This table gives the substitution energy and maximum gap near the Fermi level of 9 carbon-doped crystals. All values were calculated with PBEsol using ABINIT.

| crystal | crystal structure | defect | substitution energy (eV) | max. gap near the Fermi level (eV) |
|---|---|---|---|---|
| BN | wurtzite | C-doped, cell of 36 atoms | 4.7 | 4.5 |
| Si3N4 | P31c | C-doped, cell of 28 atoms | 4.2 | 3.2 |
| Sc2InN3 | Immm | C-doped, cell of 30 atoms | 3.9 | 0.9 |
| GaN | wurtzite | C-doped, −0.75% biaxial strain in the (0001) plane, cell of 36 atoms | 3.8 | 1.8 |
| Si5GeN8 | Pm | C-doped, cell of 28 atoms | 3.6 | 2.8 |
| Ge3Sn3N8 | R3 | C-doped, cell of 28 atoms | 3.0 | 0.4 |
| Si3Ge3N8 | P-6 | C-doped, cell of 28 atoms | 2.9 | 1.7 |
| Al4GaP5 | R3m | C-doped, cell of 30 atoms | 2.5 | 1.3 |
| Ga5BP6 | P3m1 | C-doped, cell of 36 atoms | 2.0 | 0.5 |

In general, the maximum gap near the Fermi level is larger where the substitution energy is higher, though not in every case. This does not hold for C-doped Sc2InN3 and C-doped Si5GeN8. Although the substitution energy of C-doped Sc2InN3 is higher (3.9 eV compared with 3.6 eV), its maximum gap near the Fermi level of 0.9 eV is smaller than the 2.8 eV of C-doped Si5GeN8. A similar departure occurs for C-doped Ge3Sn3N8 relative to C-doped Al4GaP5: the substitution energy is higher for C-doped Ge3Sn3N8 (3.0 eV versus 2.5 eV), but the maximum gap near the Fermi level is smaller for C-doped Ge3Sn3N8 (0.4 eV versus 1.3 eV). I find a mean substitution energy of 2.8 eV for the 3 crystals that contain gallium, and 3.7 eV for the rest. I obtain the highest substitution energy for C-doped BN, with 4.7 eV, and the lowest for C-doped Ga5BP6, with 2.0 eV.